The table below lists the minimum direct gap and maximum zone-centre phonon frequency without LO shift of 8 crystals that contain lead, calculated with rVV10 in VASP.

```
crystal,minimum direct gap (eV),"max. phonon at Γ, no LO shift (cm⁻¹)"
SnPbO2 (P4mm),1.842,412
ZnPbTe2 (P6_3mc),0.993,178
PbI2 (R-3m),1.976,122
PbS (rock salt),0.450,62
ZnPbS2 (P6_3mc),1.468,333
Pb3I5Br (P3m1),1.952,125
Pb2SO (P-4m2),0.438,229
TlPbI3 (cubic perovskite),1.278,98
```

The highest maximum zone-centre phonon frequency without LO shift in the table belongs to SnPbO2, with 412 cm⁻¹. At the other end of the range lies PbS, with 62 cm⁻¹. For the crystals listed, maximum zone-centre phonon frequency without LO shift and minimum direct gap appear to be unrelated, at least in any clear way. Crystals that contain iodine, 3 in number, show a mean maximum zone-centre phonon frequency without LO shift of 115 cm⁻¹, while the others show 243 cm⁻¹.